We calculated the mean nearest-neighbour distance and density for 10 crystals that contain sodium with PBE+D3(BJ) in CP2K, and the results are listed below. The mean atomic mass is worked out from the formula, not from the calculations.

| crystal | structure | mean nearest-neighbour distance (Å) | mean atomic mass (u) | density (g/cm³) |
|---|---|---|---|---|
| NaLiCl2 | P4/mmm | 2.672 | 25 | 2.19 |
| Na2S | antifluorite | 2.804 | 26 | 1.91 |
| NaS | zinc blende | 2.701 | 28 | 1.51 |
| KNa2CuO2 | I4mm | 2.131 | 30 | 2.97 |
| Na2BrCl | P4/mmm | 2.888 | 40 | 2.77 |
| Na3Sb | Fm-3m | 3.199 | 48 | 3.14 |
| NaLaO2 | R-3m | 2.486 | 48 | 5.02 |
| NaAuF4 | I4/mcm | 2.047 | 49 | 5.67 |
| KNa2AuO2 | I4mm | 2.210 | 52 | 4.76 |
| NaPbAs | P4/nmm | 2.922 | 102 | 5.72 |

As a general tendency, the density is higher where the mean atomic mass is higher. Here is one case that does not fit: the mean atomic mass is 28 u for NaS and 25 u for NaLiCl2, while the density is 1.51 g/cm³ for NaS and 2.19 g/cm³ for NaLiCl2, so NaS has the lower density of the two. You might expect the crystal with heavier atoms to be denser. For NaS and NaLiCl2 it goes the other way, because the atoms of NaS take up more room (30.333 Å³ against 19.132 Å³). Density is simply mean atomic mass divided by volume per atom, so the volume wins here. The highest density belongs to NaPbAs (5.72 g/cm³), and the lowest to NaS (1.51 g/cm³).